The density and extinction coefficient at 193 nm of 11 crystals that contain tellurium in this table come from PBEsol calculations in VASP 6.6.1. The mean atomic mass is not a calculated result. It follows from the formula.

| crystal | density (g/cm³) | extinction coefficient at 193 nm | mean atomic mass (u) |
|---|---|---|---|
| PbTe (NiAs type) | 8.18 | 1.93 | 167 |
| HgTe (P6_3/mmc) | 8.07 | 1.57 | 164 |
| In2Te3 (I4_1md) | 5.00 | 2.03 | 122 |
| InTe (rock salt) | 6.88 | 2.23 | 121 |
| CdTe (P3_121) | 6.56 | 1.96 | 120 |
| AlAgTe2 (Amm2) | 5.34 | 2.08 | 98 |
| ZnCuTe2 (P3m1) | 6.14 | 2.20 | 96 |
| Ag4TeSe3S2 (Cm) | 7.18 | 1.65 | 86 |
| Ag4TeSe2S3 (C2/m) | 6.96 | 1.68 | 81 |
| Ag4TeS5 (I4/m) | 6.46 | 1.71 | 72 |
| Ge4TeSeS2 (Pm) | 5.19 | 2.42 | 70 |

The extinction coefficient at 193 nm is highest for Ge4TeSeS2, at 2.42, and lowest for HgTe, at 1.57. Crystals with a higher extinction coefficient at 193 nm mostly have a lower density. InTe does not fit this trend. Its extinction coefficient at 193 nm is higher than that of In2Te3 (2.23 against 2.03), yet its density is higher (6.88 g/cm³ against 5.00 g/cm³).